The density of states near the Fermi level, mean nearest-neighbour distance and formation energy of the 12 crystals that contain phosphorus in the following table are calculated values, obtained with r2SCAN as implemented in VASP 6.6.1.

| crystal | structure | DOS within 0.2 eV of the Fermi level (states/eV per atom) | mean nearest-neighbour distance (Å) | formation energy (eV/atom) |
|---|---|---|---|---|
| AlGa3Bi3P | Pmm2 | 0.0 | 2.6231 | −0.0874 |
| Ga3AsPN | P3m1 | 0.1 | 2.1862 | −0.2791 |
| Ga2InBi2P | I-4m2 | 0.1 | 2.6283 | −0.0624 |
| Be2HgP2 | P-3m1 | 0.2 | 2.3470 | −0.0132 |
| BSbP2 | P3m1 | 0.2 | 2.1023 | 0.1209 |
| AlGaInP3 | I4mm | 0.3 | 2.4326 | −0.1749 |
| LaNi2P2 | I4/mmm | 0.4 | 2.4529 | −1.0666 |
| Nb4P2O | P-6m2 | 0.4 | 2.2731 | −0.9801 |
| CoPdAsP | Pmm2 | 0.5 | 2.3497 | −0.2566 |
| TiInP2 | P4/mmm | 0.5 | 2.5963 | −0.4529 |
| TaNb4P5 | C2/m | 0.6 | 2.4779 | −0.6747 |
| Ti3PO2 | P-3m1 | 0.7 | 2.2157 | −1.9672 |

The density of states near the Fermi level and the formation energy tend to move in opposite directions: where the density of states near the Fermi level is higher, the formation energy is mostly lower. This is not without exceptions. BSbP2, whose density of states near the Fermi level of 0.2 states/eV per atom is higher than that of AlGa3Bi3P (0.0 states/eV per atom), has a formation energy of 0.1209 eV/atom, which is higher than the −0.0874 eV/atom of AlGa3Bi3P.